Each of the 11 crystals that contain gold in the table was calculated with PBEsol in VASP, and the columns give the c-axis product of resistivity and mean free path, elastic constant C11 and volume per atom that came out.

<table>
<tr><th>crystal</th><th>c-axis product of resistivity and mean free path (×10⁻¹⁶ Ω m²)</th><th>C11 (GPa)</th><th>volume per atom (Å³)</th></tr>
<tr><td>Y3Zn2Au (P4/mmm)</td><td>19.1</td><td>109.3</td><td>21.9</td></tr>
<tr><td>AgAu2Sn (P-6m2)</td><td>9.7</td><td>88.2</td><td>21.1</td></tr>
<tr><td>InAgAu2 (I-4m2)</td><td>12.4</td><td>151.1</td><td>17.8</td></tr>
<tr><td>In2Cu2Au (P3m1)</td><td>15.2</td><td>151.2</td><td>17.5</td></tr>
<tr><td>MgAu (CsCl type)</td><td>8.7</td><td>111.8</td><td>17.3</td></tr>
<tr><td>InCuAu2 (I4/mmm)</td><td>7.9</td><td>155.4</td><td>16.6</td></tr>
<tr><td>TiAu (P4/nmm)</td><td>25.8</td><td>209.1</td><td>16.4</td></tr>
<tr><td>InNiAu2 (I-4m2)</td><td>7.6</td><td>174.1</td><td>16.1</td></tr>
<tr><td>AuPt (R-3m)</td><td>10.8</td><td>340.2</td><td>15.9</td></tr>
<tr><td>AuRu (WC type)</td><td>4.4</td><td>352.7</td><td>15.2</td></tr>
<tr><td>AlCuAu2 (I-4m2)</td><td>16.1</td><td>184.5</td><td>14.9</td></tr>
</table>

Most crystals with a larger volume per atom show a lower elastic constant C11, but this holds as a tendency rather than a rule. Compare AuPt with AlCuAu2. Although AuPt has a larger volume per atom (15.9 Å³ versus 14.9 Å³), its elastic constant C11 is higher (340.2 GPa versus 184.5 GPa).